A table of substitution energy, distance to the site's neighbours and change in volume per atom for lead-doped crystals

The table below lists the substitution energy, distance to the site's neighbours and change in volume per atom of 14 lead-doped crystals, all calculated with PET-OMat-S in UPET 0.3.1.

| crystal | crystal structure | defect | substitution energy (eV) | mean distance to neighbours (Å) | change in volume (%) |
|---|---|---|---|---|---|
| LaYAl2O6 | R32 | Pb-doped, cell of 40 atoms | 8.38 | 2.1959 | 5.418 |
| ScAlO3 | R32 | Pb-doped, cell of 40 atoms | 6.48 | 2.3207 | 3.896 |
| Al3CuPt | P-3m1 | Pb-doped, cell of 30 atoms | 2.48 | 2.9344 | 2.844 |
| PtBi | NiAs type | Pb-doped, cell of 32 atoms | 0.11 | 2.9009 | −0.077 |
| TiS | WC type | Pb-doped, cell of 36 atoms | 5.03 | 2.7072 | 3.987 |
| GaCu2Bi | P-6m2 | Pb-doped, cell of 32 atoms | 0.05 | 2.7616 | −0.122 |
| Li3N | P6/mmm | Pb-doped, cell of 32 atoms | 1.93 | 2.5351 | 2.683 |
| CoMoSi | half-Heusler | Pb-doped, cell of 24 atoms | 1.25 | 2.5749 | 3.466 |
| AlGaIn3Sb5 | R3m | Pb-doped, cell of 40 atoms | 0.72 | 2.9585 | 0.864 |
| Ga3InN4 | P3m1 | Pb-doped, cell of 32 atoms | 3.21 | 2.1998 | 3.025 |
| RhBO3 | R-3c | Pb-doped, cell of 40 atoms | 0.38 | 2.2983 | 4.883 |
| AlPt3 | I4/mcm | Pb-doped, cell of 32 atoms | 2.75 | 2.8828 | 2.044 |
| InAlSb2 | R3m | Pb-doped, cell of 28 atoms | 0.77 | 2.9598 | 1.171 |
| Ba2NaLiH6 | Fm-3m | Pb-doped, cell of 40 atoms | 2.75 | 2.2876 | 3.712 |

One trend stands out: when the substitution energy is higher, the change in volume per atom is in most cases larger too. Looking closely, Pb-doped AlPt3 and Pb-doped RhBO3 do not fit the pattern. The substitution energy is 2.75 eV for Pb-doped AlPt3 and 0.38 eV for Pb-doped RhBO3, while the change in volume per atom is 2.044 % for Pb-doped AlPt3 and 4.883 % for Pb-doped RhBO3, so the change in volume per atom of Pb-doped AlPt3 is smaller. Among these crystals, Pb-doped LaYAl2O6 has the highest substitution energy (8.38 eV). The lowest value, 0.05 eV, is found for Pb-doped GaCu2Bi. Splitting the table into two groups helps. Those that contain oxygen, 3 crystals in all, average 5.08 eV in substitution energy, compared with 1.91 eV for the rest.

Here every defect is neutral, and the energies assume that atoms are exchanged with the pure elements.